These 10 films with (010) faces are listed with their band gap, ionisation energy and surface energy, which we calculated with r2SCAN in VASP.

```
crystal           crystal structure    film  band gap (eV)  ionisation energy (eV)  surface energy (J/m²)
LiHC2O2(010)                    P-1  14.1 Å            3.4                     6.6                   0.34
Nb2O5(010)                     Pmmn  19.5 Å            1.6                     6.1                   0.79
Cd4PbS5(010)                   C2/m   3.9 Å            2.2                     5.8                   0.40
Ga2InAsP2(010)                   Cm   4.0 Å            2.1                     5.6                   0.60
AlGaIn4N6(010)                   Cm  15.3 Å            1.0                     5.3                   1.67
GaIn2SbAs2(010)                  Cm   6.4 Å            0.6                     5.0                   0.55
Al2Ga3InSb6(010)                 Cm   6.6 Å            0.3                     4.9                   0.62
ScInN2(010)                    C2/m   8.1 Å            0.2                     4.3                   2.39
Na2HfZnO4(010)                 C2/m   4.7 Å            1.6                     4.1                   1.85
YSc5N6(010)                    Cmmm  20.4 Å            0.4                     4.0                   1.51
```

Looking at band gap, the range runs from 0.2 eV for ScInN2(010) up to 3.4 eV for LiHC2O2(010). As the band gap goes up, the ionisation energy mostly goes up with it. The trend fails for Na2HfZnO4(010) and GaIn2SbAs2(010). Na2HfZnO4(010) leads in band gap, 1.6 eV to 0.6 eV, and yet its ionisation energy of 4.1 eV is lower than the 5.0 eV of GaIn2SbAs2(010). Split the table: the 3 crystals that contain oxygen average 2.2 eV in band gap, the remaining ones 1.0 eV.